Results for crystals of four elements: net spin moments per atom

The following table lists 12 crystals of four elements together with their net spin moments per atom, values that were obtained from LDA+U calculations carried out in GPAW. The calculations start from crystal structures that had already been relaxed with rev-vdW-DF2. The column of mean atomic masses stands apart from the rest, as these values follow from the formula rather than from the calculations.

\begin{tabular}{lrr}
\hline
crystal & net moment per atom (μB) & mean atomic mass (u) \\
\hline
Cr4Te3Cl4O (Pmm2) & 1.125 & 62.38 \\
Cr4S3Cl4O (Pmm2) & 1.000 & 38.50 \\
TiMnPbO4 (I4mm) & 0.449 & 53.43 \\
AlCoBi2O6 (Pmm2) & 0.400 & 59.99 \\
CoRuSb2O6 (P4mm) & 0.338 & 49.95 \\
Ni2SBr2O (Pmm2) & 0.334 & 54.21 \\
V2WMoTe8 (P-6m2) & 0.248 & 116.87 \\
V2WMoO8 (P-6m2) & 0.176 & 42.47 \\
V2WMoSe8 (P-6m2) & 0.173 & 84.45 \\
V2WMoS8 (P-6m2) & 0.168 & 53.18 \\
CuGe2SnO5 (P3m1) & 0.025 & 45.28 \\
CuGe2Pb3O6 (P4mm) & 0.016 & 77.20 \\
\hline
\end{tabular}

The net spin moment per atom offers little guidance as to the mean atomic mass here, since the two show no clear connection across the table. V2WMoO8 and V2WMoSe8 share almost the same net spin moment per atom (0.176 μB as against 0.173 μB), and yet the mean atomic mass of V2WMoO8, 42.47 u, stands clearly apart from the 84.45 u of V2WMoSe8.

Along V2WMoO8 0.176 μB, V2WMoS8 0.168 μB, V2WMoSe8 0.173 μB, V2WMoTe8 0.248 μB, where the changing element moves down its group, the net spin moment per atom goes up at some steps and down at others. Of all the crystals listed, Cr4Te3Cl4O shows the largest net spin moment per atom (1.125 μB), while the smallest net spin moment per atom belongs to CuGe2Pb3O6 (0.016 μB). Calculations of this kind cannot show whether all of these crystals can actually be made, and some of them exist only on paper.